### Calculated change in volume per atom, distance to the site's neighbours and maximum gap near the Fermi level of point defects in crystals that contain germanium

The table lists the change in volume per atom, distance to the site's neighbours and maximum gap near the Fermi level of 9 point defects in crystals that contain germanium, calculated with LAK in VASP.

```
crystal,crystal structure,defect,change in volume (%),mean distance to neighbours (Å),max. gap near the Fermi level (eV)
Si7Ge,P-43m,"As-doped, cell of 32 atoms",-0.376,2.4442,0.8
SiGe,zinc blende,12.5% Ga,1.273,2.4568,0.9
Ge3N4,P6_3/m,16.7% Ag,1.547,2.1025,0.8
Si3Ge4Sn3,Cm,"Al-doped, cell of 30 atoms",0.723,2.6193,0.3
Si6Ge5Sn,P3m1,5.56% Ga,0.405,2.4821,0.5
Si6Ge5C,Cm,20% P,-3.491,2.3129,0.9
SiGe3O8,Cmmm,"Bi-doped, cell of 24 atoms",7.846,2.1469,1.0
GeSn3O8,P2,"Sb-doped, cell of 24 atoms",1.861,2.0272,1.7
Si2GeSn,R3m,"Mg-doped, cell of 28 atoms",-0.573,2.5720,0.2
```

Crystals with a larger distance to the site's neighbours mostly have a smaller maximum gap near the Fermi level. Exceptions exist. For SiGe with 12.5% Ga, the distance to the site's neighbours is 2.4568 Å and the maximum gap near the Fermi level 0.9 eV, for Ge3N4 with 16.7% Ag they are 2.1025 Å and 0.8 eV, so the distance to the site's neighbours of SiGe with 12.5% Ga is larger while its maximum gap near the Fermi level is larger.